# Values of formation energy and volume per atom across crystals of space group I-4

Below are calculated formation energy and volume per atom for 11 crystals of space group I-4. The method throughout is SevenNet-0, and the code is SevenNet.

```
crystal     formation energy (eV/atom)  volume per atom (Å³)
Zr2HfTiO8                      -3.3267                11.307
TaOsSb2O8                      -1.5145                13.241
MgAg2SiS4                      -0.6501                22.268
Mg2SiSnAs4                     -0.3167                26.303
LiSiBO4                        -2.6114                 9.741
TaOsAs2O8                      -1.2641                11.972
Zn2GeSnAs4                     -0.1793                24.903
TaOsBi2O8                      -1.6325                13.850
ZnAg2SnS4                      -0.3945                23.722
AlIn4P5                        -0.3028                25.167
MgCdSi2As4                     -0.2347                24.575
```

On the whole, the volume per atom goes up as the formation energy goes up. Expect some exceptions. Take TaOsAs2O8 (formation energy -1.2641 eV/atom, volume per atom 11.972 Å³) and TaOsBi2O8 (formation energy -1.6325 eV/atom, volume per atom 13.850 Å³). The first has the higher formation energy, but its volume per atom is smaller, which goes against the trend. For the 5 entries that contain oxygen, the mean formation energy comes to -2.0698 eV/atom. For all other entries it is -0.3463 eV/atom. The highest formation energy belongs to Zn2GeSnAs4, with -0.1793 eV/atom, and the lowest formation energy to Zr2HfTiO8, with -3.3267 eV/atom. For TaOsAs2O8 -1.2641 eV/atom, TaOsSb2O8 -1.5145 eV/atom, TaOsBi2O8 -1.6325 eV/atom, where one element steps down its group, the formation energy drops steadily from one member to the next.